Each of the 14 crystals that contain selenium in the table was calculated with PBE in VASP, and the columns give the resulting formation energy, band gap and effective electron mass.

```
crystal	formation energy (eV/atom)	band gap (eV)	electron mass (mₑ)
Mg3Cd3SeS5 (P3m1)	-0.997	1.646	0.2
Mg3Cd3Se2S4 (P3m1)	-0.984	1.247	0.2
Mg2ZnCdSe4 (Cm)	-0.947	1.508	0.1
Mg3CdTe2Se2 (Cmm2)	-0.916	1.510	0.2
BaPt2Se3 (P4_12_12)	-0.892	0.741	1.0
K2ZnSiSe4 (I-4)	-0.881	2.199	0.3
Li4SiGeSe6 (Cm)	-0.836	1.600	0.7
K2HgSiSe4 (I-4)	-0.760	1.444	0.3
Zn3Cd3Se2S4 (P3m1)	-0.662	0.678	0.1
CdSe (zinc blende)	-0.623	0.488	0.1
MgTi2Hg3Se8 (C2)	-0.621	0.565	0.5
Cd3PbSe4 (R3m)	-0.548	0.913	0.2
Zn3CdHgPbSe6 (Cm)	-0.515	1.026	0.3
Sb2As2Te5Se (Pm)	-0.064	0.347	0.3
```

The highest formation energy in the table belongs to Sb2As2Te5Se (−0.064 eV/atom), the lowest to Mg3Cd3SeS5 (−0.997 eV/atom). Crystals with a higher formation energy mostly have a smaller band gap, though not without exception.

Compare K2ZnSiSe4 and Mg3Cd3Se2S4: the formation energy is −0.881 eV/atom for K2ZnSiSe4 and −0.984 eV/atom for Mg3Cd3Se2S4, yet the band gap of K2ZnSiSe4, 2.199 eV, is larger than that of Mg3Cd3Se2S4, 1.247 eV. Likewise, K2HgSiSe4 has a higher formation energy than BaPt2Se3, with −0.760 eV/atom against −0.892 eV/atom, and yet the band gap of K2HgSiSe4, at 1.444 eV, is larger than the value of 0.741 eV for BaPt2Se3. The 5 crystals that contain magnesium have a mean formation energy of −0.893 eV/atom, the others a mean of −0.642 eV/atom. With −0.892 eV/atom and −0.881 eV/atom, the formation energy of BaPt2Se3 and K2ZnSiSe4 is almost equal. Their band gap differs clearly, 0.741 eV for BaPt2Se3 and 2.199 eV for K2ZnSiSe4.